**Calculated mean nearest-neighbour distance and density for crystals of space group Fmm2**

Here we list mean nearest-neighbour distance and density for 7 crystals of space group Fmm2. The calculations used SevenNet-l3i5+D3(BJ) and were run in SevenNet 0.13.0. The mean atomic mass is not a calculated result. It follows from the formula.

```
crystal      mean atomic mass (u)  mean nearest-neighbour distance (Å)  density (g/cm³)
Cd2Br3Cl                    83.33                                2.573            4.274
Cd2BrCl3                    68.51                                2.521            3.818
Rb2KAsCl3F3                 44.83                                2.490            2.965
SiGe5Sn2                    78.58                                2.467            5.229
KNaPdF4                     34.93                                2.194            3.571
Zn2AlAgS2O2                 45.22                                2.045            4.732
AlB6N7                      13.56                                1.466            2.302
```

Among these crystals, the mean nearest-neighbour distance of Cd2Br3Cl is largest, at 2.573 Å. The mean nearest-neighbour distance of AlB6N7 is smallest, at 1.466 Å. Sorting by mean atomic mass roughly sorts by mean nearest-neighbour distance too. Crystals with a higher mean atomic mass mostly have a larger mean nearest-neighbour distance. Compare SiGe5Sn2 and Cd2BrCl3. SiGe5Sn2 has the higher mean atomic mass, 78.58 u against 68.51 u. But its mean nearest-neighbour distance is smaller, 2.467 Å against 2.521 Å.